**Calculated density, mean nearest-neighbour distance and formation energy across crystals that contain lead**

The table below lists the density, mean nearest-neighbour distance and formation energy of 8 crystals that contain lead, all calculated with SevenNet-0 in SevenNet.

| crystal | structure | density (g/cm³) | mean nearest-neighbour distance (Å) | formation energy (eV/atom) |
|---|---|---|---|---|
| MgPb2F6 | I4/mmm | 7.170 | 2.22 | -2.71 |
| Hf4Ni4SiPb3 | P-43m | 11.661 | 2.58 | -0.39 |
| SrSn2PbO6 | P4/mmm | 7.471 | 2.23 | -1.81 |
| Ti3Pb | P6_3/mmc | 7.763 | 2.91 | -0.12 |
| Cd2Pb3Se5 | C2/m | 7.492 | 2.88 | -0.53 |
| Ti2NbPbO6 | R32 | 6.929 | 2.05 | -2.25 |
| PbZrO3 | Amm2 | 7.552 | 2.12 | -2.46 |
| GeSn4Pb7 | Cm | 6.921 | 2.90 | 0.20 |

Crystals with a higher formation energy mostly have a larger mean nearest-neighbour distance as well. With a formation energy of -2.25 eV/atom, Ti2NbPbO6 outranks MgPb2F6 at -2.71 eV/atom. Its mean nearest-neighbour distance, however, comes out smaller: 2.05 Å for Ti2NbPbO6 against 2.22 Å for MgPb2F6. Ti3Pb has the largest mean nearest-neighbour distance in the table, 2.91 Å, while Ti2NbPbO6 has the smallest, 2.05 Å.